# Computed change in volume per atom, distance to the site's neighbours and maximum atomic spin moment for a set of point defects in crystals that contain germanium

The following table gives calculated values for the change in volume per atom, distance to the site's neighbours and maximum atomic spin moment of 8 point defects in crystals that contain germanium. The calculations were carried out in GPAW with PBE.

| crystal | crystal structure | defect | change in volume (%) | mean distance to neighbours (Å) | max. spin moment of an atom (μB) |
|---|---|---|---|---|---|
| SiGeS4 | I-4 | Bi-doped, cell of 30 atoms | 5.49 | 2.61 | 0.118 |
| SiGeO4 | I-4 | Sb-doped, cell of 30 atoms | 5.42 | 2.00 | 0.168 |
| MnGaGe | P4/nmm | 25% Ti | 4.33 | 2.71 | 2.360 |
| Ge3N4 | P6_3/m | V-doped, cell of 28 atoms | 0.64 | 1.87 | 0.876 |
| Mn3Co3Ge2 | Amm2 | 25% Zn | 0.63 | 2.57 | 1.985 |
| Li4SiGeS6 | Cm | Zn-doped, cell of 36 atoms | 0.46 | 2.38 | 0.159 |
| NiIrGe | P4/nmm | 25% Co | 0.17 | 2.59 | 1.208 |
| Zr2SiGeO8 | I-4 | Ta-doped, cell of 24 atoms | -1.19 | 2.18 | 0.679 |

The change in volume per atom does not follow the maximum atomic spin moment in any clear way here.